Here we list volume per atom, density of states near the Fermi level and formation energy for 17 crystals that contain palladium. The calculations used r2SCAN+rVV10 and were run in the unnamed plane-wave code. The column for mean atomic mass is taken from the formula. No calculation was needed for it.

```
crystal            volume per atom (Å³)  mean atomic mass (u)  DOS within 0.2 eV of the Fermi level (states/eV per atom)  formation energy (eV/atom)
CoPdO2 (R-3m)                     10.13                 49.34                                                      0.118                       −1.12
Cu4Pd (I4/m)                      12.04                 72.12                                                      0.301                       −0.07
MnCo5Pd2 (I4/mmm)                 12.31                 70.31                                                      0.531                       −0.04
CoPd5C2 (C2)                      12.34                 76.88                                                      0.490                        0.21
PdIrO2 (R-3m)                     12.46                 82.66                                                      0.207                       −0.52
NiPdGe (P4/nmm)                   13.34                 79.25                                                      0.159                       −0.45
AuPd5C2 (C2)                      13.35                 94.14                                                      0.309                        0.25
Pd4Pt2Si3 (Amm2)                  14.17                100.01                                                      0.183                       −0.73
Fe2PdPt5 (I4/mmm)                 14.48                149.19                                                      0.695                       −0.27
TiPdSi (P-62m)                    14.64                 60.79                                                      0.510                       −0.85
TaPdSi (P-62m)                    14.86                105.15                                                      0.759                       −0.56
TiPdGe (P-62m)                    15.40                 75.64                                                      0.475                       −0.73
AuPd2Sn (Heusler)                 16.59                132.13                                                      0.357                       −0.39
InPd (R-3m)                       17.88                110.62                                                      0.378                       −0.44
SrPdGe3 (I4mm)                    20.41                 82.39                                                      0.358                       −0.58
AuPdSn8 (C222)                    24.34                125.31                                                      0.353                       −0.10
HfPdTe4 (P2/m)                    28.43                132.55                                                      0.433                       −0.56
```

In most cases, the mean atomic mass is higher where the volume per atom is larger. This is a tendency, not a rule. Compare SrPdGe3 and Fe2PdPt5. SrPdGe3 has the larger volume per atom, 20.41 Å³ against 14.48 Å³. But its mean atomic mass is lower, 82.39 u against 149.19 u. Among these crystals, the volume per atom of HfPdTe4 is largest, at 28.43 Å³. The volume per atom of CoPdO2 is smallest, at 10.13 Å³.